Calculations with PBEsol, performed in GPAW, provide the density and volume per atom of the 10 crystals that contain rhodium shown below. Values of the mean atomic mass come from the chemical formula alone and are not outputs of the calculations.

| crystal | structure | mean atomic mass (u) | density (g/cm³) | volume per atom (Å³) |
|---|---|---|---|---|
| La2In8Rh | P4/mmm | 118.1 | 8.051 | 24.361 |
| Sc2AgRh | P4/mmm | 75.2 | 7.069 | 17.659 |
| RhSn | P2_13 | 110.8 | 10.861 | 16.942 |
| Al4CuRh | P4/mmm | 45.7 | 4.626 | 16.416 |
| RhRu | C2 | 102.0 | 12.590 | 13.452 |
| Rh3Ru7 | P-6m2 | 101.6 | 12.587 | 13.406 |
| Cu3AgRh2 | Pm | 84.1 | 10.621 | 13.141 |
| CdRh2O4 | spinel | 54.6 | 7.479 | 12.123 |
| MgRh2O4 | spinel | 42.0 | 6.224 | 11.210 |
| Li4RhH4 | I4/m | 15.0 | 2.815 | 8.827 |

There is a general tendency for the volume per atom to be larger when the mean atomic mass is higher. Compared with Sc2AgRh, RhRu has a higher mean atomic mass (102.0 u versus 75.2 u) but a smaller volume per atom (13.452 Å³ versus 17.659 Å³), contrary to the general pattern. At 24.361 Å³, La2In8Rh has the largest volume per atom in the table, and Li4RhH4, at 8.827 Å³, has the smallest.